Below are calculated values of the mean nearest-neighbour distance and density for 16 crystals that contain tin. The method throughout was PET-OMAD-S+D3(BJ), run in UPET. The mean atomic mass is not a calculated result. It follows directly from the formula.

<table>
<tr><th>crystal</th><th>mean nearest-neighbour distance (Å)</th><th>mean atomic mass (u)</th><th>density (g/cm³)</th></tr>
<tr><td>SnH20Se2C8Cl4 (P2_1/c)</td><td>1.3421</td><td>15.3</td><td>2.293</td></tr>
<tr><td>ZrTi2SnO8 (I-4)</td><td>1.8867</td><td>36.1</td><td>5.766</td></tr>
<tr><td>Si4SnC5 (P3m1)</td><td>1.8963</td><td>29.1</td><td>4.317</td></tr>
<tr><td>GeSn3O8 (Immm)</td><td>1.9590</td><td>46.4</td><td>6.800</td></tr>
<tr><td>Mg2Sn3O8 (C2/m)</td><td>2.0321</td><td>41.0</td><td>5.561</td></tr>
<tr><td>SnO2 (P4_2/mnm)</td><td>2.0536</td><td>50.2</td><td>6.944</td></tr>
<tr><td>CdSnO3 (R-3)</td><td>2.0811</td><td>55.8</td><td>7.264</td></tr>
<tr><td>Si3Ge3SnC (Cm)</td><td>2.1203</td><td>54.1</td><td>4.788</td></tr>
<tr><td>Ba2TiSnO6 (Fm-3m)</td><td>2.1464</td><td>53.7</td><td>6.852</td></tr>
<tr><td>SnC (wurtzite)</td><td>2.1616</td><td>65.4</td><td>6.958</td></tr>
<tr><td>SnC (zinc blende)</td><td>2.1642</td><td>65.4</td><td>6.954</td></tr>
<tr><td>Ba4ZrTiSn2O12 (I4/mmm)</td><td>2.1826</td><td>55.9</td><td>6.864</td></tr>
<tr><td>SnSO (P-4m2)</td><td>2.1920</td><td>55.6</td><td>5.205</td></tr>
<tr><td>SnBr2F2 (Cmmm)</td><td>2.2327</td><td>63.3</td><td>3.947</td></tr>
<tr><td>ZnCu2SnSe3S (P1)</td><td>2.3132</td><td>72.5</td><td>5.726</td></tr>
<tr><td>SrSnS3 (Pnma)</td><td>2.6071</td><td>60.5</td><td>4.735</td></tr>
</table>

For mean nearest-neighbour distance, the extremes are SrSnS3 at 2.6071 Å and SnH20Se2C8Cl4 at 1.3421 Å, the former being the largest and the latter the smallest in the set. On the whole, crystals with a higher mean atomic mass also have a larger mean nearest-neighbour distance. The tendency is not without exceptions. SnC (wurtzite) goes against this: its mean atomic mass is higher than that of SnSO (65.4 u against 55.6 u), yet its mean nearest-neighbour distance is smaller (2.1616 Å against 2.1920 Å).